**Computed maximum atomic spin moment and mean nearest-neighbour distance of crystals of space group Cmmm**

Using VASP 6.6.1 with PBE, I obtained maximum atomic spin moment and mean nearest-neighbour distance for 13 crystals of space group Cmmm. These are listed in the table. The column with the mean atomic mass comes from the formulas, not from the calculations.

| crystal | mean atomic mass (u) | max. spin moment of an atom (μB) | mean nearest-neighbour distance (Å) |
|---|---|---|---|
| Cr2SO9 | 23.3 | 0.309 | 1.7107 |
| PtRuO4 | 60.0 | 0.334 | 1.9767 |
| TiTaO4 | 48.8 | 0.505 | 2.0182 |
| Al6CoIr5 | 98.5 | 0.657 | 2.5629 |
| VWSe4 | 91.8 | 0.751 | 2.4830 |
| HfVO4 | 48.9 | 1.028 | 1.9707 |
| Co3Ir | 92.3 | 1.852 | 2.5610 |
| Co2PdPt | 104.8 | 1.906 | 2.6580 |
| TiCrO4 | 27.3 | 2.062 | 1.9290 |
| CrWO4 | 50.0 | 2.672 | 1.9571 |
| Fe3Co2Ni | 57.3 | 2.782 | 2.4560 |
| ErNbO4 | 54.0 | 2.872 | 2.0331 |
| GdGa2Fe | 88.1 | 6.774 | 2.6093 |

In most cases I see a larger mean nearest-neighbour distance go along with a higher mean atomic mass. An exception is PtRuO4: its mean atomic mass (60.0 u) is higher than that of ErNbO4 (54.0 u), yet its mean nearest-neighbour distance (1.9767 Å) is smaller than that of ErNbO4 (2.0331 Å).

Comparing Co3Ir with GdGa2Fe gives another exception. Co3Ir has the higher mean atomic mass, 92.3 u compared with 88.1 u. Its mean nearest-neighbour distance, however, is smaller, with 2.5610 Å for Co3Ir and 2.6093 Å for GdGa2Fe. The largest mean nearest-neighbour distance in the table belongs to Co2PdPt (2.6580 Å), the smallest to Cr2SO9 (1.7107 Å).